For 14 crystals that contain sodium, the table gives the density, mean nearest-neighbour distance and minimum direct gap as rev-vdW-DF2 calculations in VASP yield them. The formula alone determines the mean atomic mass, so this column is not a calculated result.

```
crystal        structure  mean atomic mass (u)  density (g/cm³)  mean nearest-neighbour distance (Å)  minimum direct gap (eV)
NaPO3                R3m                    20              2.3                               1.6590                      3.0
NaLi7O4               Cm                    11              2.1                               1.9664                      4.3
Na2TeO3             Pma2                    37              3.9                               2.0420                      3.1
NaScH2F2             R3m                    18              2.5                               2.1046                      3.3
Na2HfSnO4             Cm                    51              5.4                               2.1243                      0.6
NaBiHN               R3m                    62              6.5                               2.4102                      1.9
Na2CdCl2F2        P4/mmm                    38              2.6                               2.4896                      3.7
NaCl                Cmcm                    29              2.1                               2.7645                      4.5
Na2ICl              Amm2                    52              2.9                               2.8279                      3.2
NaBiS2              R-3m                    74              5.2                               2.8599                      1.6
NaInBrCl            Amm2                    63              3.6                               2.8636                      1.9
KNaAl2Te4           I422                    78              4.3                               2.8639                      1.5
Na4Br3Cl           Pm-3m                    46              3.0                               2.9303                      4.3
Na2Te       antifluorite                    58              3.0                               3.1442                      2.0
```

As a rule, the crystals with the larger mean nearest-neighbour distance also show the higher mean atomic mass. One exception involves Na4Br3Cl and NaBiHN. Although Na4Br3Cl has the larger mean nearest-neighbour distance, with 2.9303 Å against 2.4102 Å, its mean atomic mass of 46 u is lower than that of NaBiHN, 62 u.

Another pair runs against the tendency. Although NaCl shows the larger mean nearest-neighbour distance (2.7645 Å, compared with 2.1243 Å for Na2HfSnO4), its mean atomic mass of 29 u is lower than that of Na2HfSnO4 (51 u). NaScH2F2 and Na2HfSnO4 have nearly the same mean nearest-neighbour distance, 2.1046 Å and 2.1243 Å, but their mean atomic mass differs clearly: 18 u against 51 u.

Calculations of this kind do not show whether all of these crystals can be made, and some of them exist only on paper.